For 8 crystals that contain titanium, we calculated the density, density of states near the Fermi level and mean nearest-neighbour distance with HSE06, using the unnamed code. The results are collected in the table that follows.

| crystal | structure | density (g/cm³) | DOS within 0.2 eV of the Fermi level (states/eV per atom) | mean nearest-neighbour distance (Å) |
|---|---|---|---|---|
| ZrTi3Ge2 | I4mm | 6.168 | 0.75 | 2.6898 |
| Ti2NiW | P4/mmm | 9.568 | 0.62 | 2.6685 |
| HfTiSi | P-62m | 8.244 | 0.35 | 2.6423 |
| Ti6Si2Ge | P-62m | 4.899 | 0.44 | 2.5842 |
| TiNbSi3Ge | C2 | 5.654 | 0.19 | 2.5484 |
| TiNbSi4 | F222 | 4.949 | 0.20 | 2.5320 |
| TiSi2 | Fddd | 4.151 | 0.28 | 2.5205 |
| Ti2Nb2CN3 | P4mm | 6.897 | 0.32 | 2.1144 |

Of all the crystals in the table, ZrTi3Ge2 has the highest density of states near the Fermi level, at 0.75 states/eV per atom, and TiNbSi3Ge has the lowest, at 0.19 states/eV per atom. Crystals with a higher density of states near the Fermi level tend to have a larger mean nearest-neighbour distance as well. The tendency does not hold everywhere. Compared with TiNbSi3Ge, Ti2Nb2CN3 has a higher density of states near the Fermi level (0.32 states/eV per atom against 0.19 states/eV per atom) but a smaller mean nearest-neighbour distance (2.1144 Å against 2.5484 Å). On average, the density of states near the Fermi level is 0.29 states/eV per atom for the 5 crystals that contain silicon and 0.56 states/eV per atom for the remaining ones.